Density of states near the Fermi level, density and volume per atom for a set of crystals that contain gallium

Calculations with optB88-vdW in SIESTA have given us the density of states near the Fermi level, density and volume per atom of 10 crystals that contain gallium, which are set out in the table below.

```
crystal    structure  DOS within 0.2 eV of the Fermi level (states/eV per atom)  density (g/cm³)  volume per atom (Å³)
Ga2SeSO        P-6m2                                                       0.14             5.04                  17.6
Ga2Ge2Te5      P-3m1                                                       0.41             6.01                  28.3
Ga4Te5Se        R-3m                                                       0.41             6.02                  27.5
TiGa          P4/mmm                                                       0.71             6.19                  15.8
Zr2GaC      P6_3/mmc                                                       0.38             6.38                  17.2
GaAuTeSe         R3m                                                       0.72             7.50                  26.2
NbGa3         I4/mmm                                                       0.17             7.66                  16.4
TaGa3         I4/mmm                                                       0.23             9.93                  16.3
HfGaCo         P-62m                                                       0.70            11.16                  15.2
GaPt5P        P4/mmm                                                       0.17            16.27                  15.7
```

The table suggests that a larger volume per atom goes, more often than not, with a lower density. This tendency does not hold everywhere. Ga4Te5Se has a larger volume per atom than Ga2SeSO (27.5 Å³ against 17.6 Å³), yet its density of 6.02 g/cm³ is higher than the 5.04 g/cm³ of Ga2SeSO. That Ga4Te5Se is denser than Ga2SeSO even though each of its atoms occupies more volume follows from the mean atomic mass, 99.59 u for Ga4Te5Se against 53.30 u for Ga2SeSO. With density given by mass over volume per atom, the heavier atoms of Ga4Te5Se settle the comparison. The comparison of GaAuTeSe with TiGa also runs against the trend, since GaAuTeSe reaches a larger volume per atom (26.2 Å³ versus 15.8 Å³) but its density (7.50 g/cm³) is higher than that of TiGa (6.19 g/cm³). In spite of its larger volume per atom, GaAuTeSe is denser than TiGa, and this is explained by the heavier atoms of GaAuTeSe: their mean mass is 118.32 u, while that of TiGa is 58.80 u. Because density equals mean atomic mass over volume per atom, this is sufficient to reverse the order set by the volumes. Although the volume per atom of TiGa (15.8 Å³) is very close to that of GaPt5P (15.7 Å³), the two differ clearly in density, with 6.19 g/cm³ against 16.27 g/cm³.